Calculated minimum direct gap and effective hole mass of crystals of space group P6_3/mmc that contain sulfur

The table lists the minimum direct gap and effective hole mass of 6 crystals of space group P6_3/mmc that contain sulfur, calculated with r2SCAN in GPAW 26.7.0.

```
crystal  minimum direct gap (eV)  hole mass (mₑ)
PbS                        1.675           0.287
NaNbS2                     1.539           0.633
NaS                        1.602           1.039
Cs3CuS                     2.020           3.435
Cs3AgS                     1.956           3.531
Cs3AuS                     2.094           3.589
```

The data show a general trend of effective hole mass rising with minimum direct gap. PbS deviates from this trend: its minimum direct gap (1.675 eV) exceeds that of NaNbS2 (1.539 eV), yet its effective hole mass (0.287 mₑ) is smaller than that of NaNbS2 (0.633 mₑ).